## Table of computed basal-plane product of resistivity and mean free path, basal-plane Drude plasma energy and volume per atom for crystals of space group P-3m1

Below we give the basal-plane product of resistivity and mean free path, basal-plane Drude plasma energy and volume per atom for 9 crystals of space group P-3m1, as calculated with PBEsol in VASP.

```
crystal,basal-plane product of resistivity and mean free path (×10⁻¹⁶ Ω m²),basal-plane Drude plasma energy (eV),volume per atom (Å³)
SrCd2Si2,13.851,4.52,24.41
W2Mo,7.407,7.90,15.61
Zr3CN2,8.672,7.21,12.14
CaGe2Sn2,19.095,4.76,25.42
Ti3MoSi2,14.421,3.08,14.48
HfV2N3,6.835,5.33,9.43
Sr2CaHg3,14.399,4.84,28.77
WMoC2,12.864,4.35,10.34
Ti3C2,13.010,3.42,11.77
```

The basal-plane product of resistivity and mean free path and the volume per atom follow a common trend: where the basal-plane product of resistivity and mean free path is larger, the volume per atom is usually larger too. Ti3C2 and W2Mo illustrate a departure: the basal-plane product of resistivity and mean free path is 13.010 ×10⁻¹⁶ Ω m² for Ti3C2 and 7.407 ×10⁻¹⁶ Ω m² for W2Mo, but the volume per atom of Ti3C2 (11.77 Å³) is smaller than that of W2Mo (15.61 Å³).